Calculated values of refractive index, density, minimum optical phonon frequency and maximum zone-centre phonon frequency without LO shift follow for 6 crystals that contain scandium. Method: PBEsol. Program: VASP.

| crystal | structure | long-wavelength refractive index | density (g/cm³) | min. optical phonon at Γ (cm⁻¹) | max. phonon at Γ, no LO shift (cm⁻¹) |
|---|---|---|---|---|---|
| Sc2AlInN4 | R3m | 3.0 | 5.51 | 112.58 | 673 |
| ScGaCu2O4 | C2/m | 2.5 | 5.37 | 75.62 | 692 |
| Sr2ScNbO6 | Pmm2 | 2.2 | 5.13 | -109.97 | 783 |
| ScAl2Ga3N6 | P-4m2 | 2.4 | 4.71 | 93.20 | 772 |
| Sc2O3 | R-3 | 2.1 | 3.75 | 191.90 | 647 |
| ScHO2 | Pmn2_1 | 2.1 | 3.48 | 156.64 | 2640 |

The density of Sc2AlInN4 is the highest in the set (5.51 g/cm³). The density of ScHO2 is the lowest (3.48 g/cm³). Sorting by density roughly sorts by refractive index too. A higher density mostly means a higher refractive index. An exception: Sr2ScNbO6 has a higher density than ScAl2Ga3N6 (5.13 g/cm³, 4.71 g/cm³), but a lower refractive index (2.2, 2.4).

The table lists imaginary frequencies as negative numbers. If one appears, the structure is not stable in this form.